Here are 16 hafnium-doped crystals, and for each one we've got the change in volume per atom and maximum gap near the Fermi level, computed with r2SCAN+D3(BJ) using the unnamed code.

| crystal | crystal structure | defect | change in volume (%) | max. gap near the Fermi level (eV) |
|---|---|---|---|---|
| TiS2 | CdI2 type | Hf-doped, cell of 27 atoms | 2.05 | 0.25 |
| CaTa4O11 | P6_322 | Hf-doped, cell of 32 atoms | 1.91 | 3.33 |
| MoSe2 | P6_3/mmc | Hf-doped, cell of 24 atoms | 1.83 | 0.55 |
| ZnTe | wurtzite | Hf-doped, cell of 36 atoms | 1.63 | 1.43 |
| Ba3Nb2O8 | R-3m | Hf-doped, cell of 26 atoms | 0.96 | 4.91 |
| Zr3TiO8 | P-43m | Hf-doped, cell of 48 atoms | 0.70 | 3.96 |
| Sb2Te2Se | R-3m | Hf-doped, cell of 35 atoms | 0.29 | 0.56 |
| Sc7InN8 | C2/m | Hf-doped, cell of 48 atoms | 0.07 | 0.73 |
| SnS2 | R-3m | Hf-doped, cell of 36 atoms | 0.04 | 1.10 |
| Sc5GaN6 | P-3m1 | Hf-doped, cell of 48 atoms | 0.00 | 0.56 |
| SrZrTeO6 | P312 | Hf-doped, cell of 54 atoms | −0.11 | 3.46 |
| Cu2ZnSnSe4 | I-42m | Hf-doped, cell of 40 atoms | −0.28 | 0.28 |
| InBi3Se6 | Cm | Hf-doped, cell of 30 atoms | −0.35 | 0.69 |
| InSe | R3m | Hf-doped, cell of 28 atoms | −1.24 | 0.57 |
| YCuO2 | R-3m | Hf-doped, cell of 28 atoms | −1.92 | 2.74 |
| Sr2LaRuO6 | R-3 | Hf-doped, cell of 40 atoms | −3.88 | 0.59 |

If you try to line up change in volume per atom against maximum gap near the Fermi level here, no pattern really shows up. Hf-doped TiS2 has the largest change in volume per atom here, 2.05 %. At the other end is Hf-doped Sr2LaRuO6, with −3.88 %.